# Tabulated net spin moment per atom and surface energy of films that contain silver

Calculations with PBEsol in the unnamed plane-wave code provided the net spin moment per atom and surface energy of 7 films that contain silver, which are listed in the table below.

| crystal | crystal structure | film | net moment per atom (μB) | surface energy (J/m²) |
|---|---|---|---|---|
| CeYAg2Se4(100) | C2/m | 12.3 Å | 0.12 | 0.21 |
| Ba2CoAg2Se2O2(100) | I4/mmm | 4.0 Å | 0.31 | 0.74 |
| CrAg2O2(10-10) | P-3m1 | 10.1 Å | 0.52 | 1.13 |
| CoAg(11-20) | WC type | 6.7 Å | 0.84 | 1.31 |
| TiAlAg2(110) | P4/mmm | 8.4 Å | 0.31 | 1.41 |
| Ni2Ag3(100) | C2/m | 7.6 Å | 0.06 | 1.46 |
| CoCu2Ag(11-20) | P3m1 | 3.9 Å | 0.45 | 1.63 |

Knowing the net spin moment per atom of a crystal in this table gives no clear indication of its surface energy. Of all entries, CoCu2Ag(11-20) shows the highest surface energy and CeYAg2Se4(100) the lowest, with values of 1.63 J/m² and 0.21 J/m².